Surface energy and mean nearest-neighbour distance calculated for films with (11-20) faces that contain chlorine

Calculated values of surface energy and mean nearest-neighbour distance are given below for 11 films with (11-20) faces that contain chlorine. All were obtained with PET-MAD-S 1.6 using UPET 0.3.1.

| crystal | crystal structure | film | surface energy (J/m²) | mean nearest-neighbour distance (Å) |
|---|---|---|---|---|
| CsMgCl3(11-20) | P6_3/mmc | 14.9 Å | 0.202 | 2.68 |
| CsNaCl2(11-20) | R-3m | 6.7 Å | 0.218 | 2.91 |
| Cd2AsCl(11-20) | R3m | 6.6 Å | 0.260 | 2.55 |
| Na3YCl6(11-20) | R-3 | 14.1 Å | 0.312 | 2.64 |
| Mg2AsCl(11-20) | R3m | 4.4 Å | 0.340 | 2.44 |
| LiAgCl2(11-20) | R-3m | 7.4 Å | 0.349 | 2.46 |
| Li4NCl(11-20) | R-3m | 5.4 Å | 0.539 | 1.99 |
| Sr2ClF3(11-20) | R3m | 8.3 Å | 0.546 | 2.43 |
| ScCu2N2Cl(11-20) | P-6m2 | 9.5 Å | 0.689 | 2.03 |
| Y2ClF(11-20) | R3m | 3.7 Å | 0.747 | 2.41 |
| Ca2NCl(11-20) | R-3m | 10.9 Å | 1.046 | 2.44 |

Of all entries, the mean nearest-neighbour distance is largest for CsNaCl2(11-20) (2.91 Å) and smallest for Li4NCl(11-20) (1.99 Å). Where the mean nearest-neighbour distance is larger, the surface energy is, as a rule, lower. This tendency is not followed by Ca2NCl(11-20) and Li4NCl(11-20). Although Ca2NCl(11-20) has the larger mean nearest-neighbour distance (2.44 Å against 1.99 Å), its surface energy is higher (1.046 J/m² against 0.539 J/m²).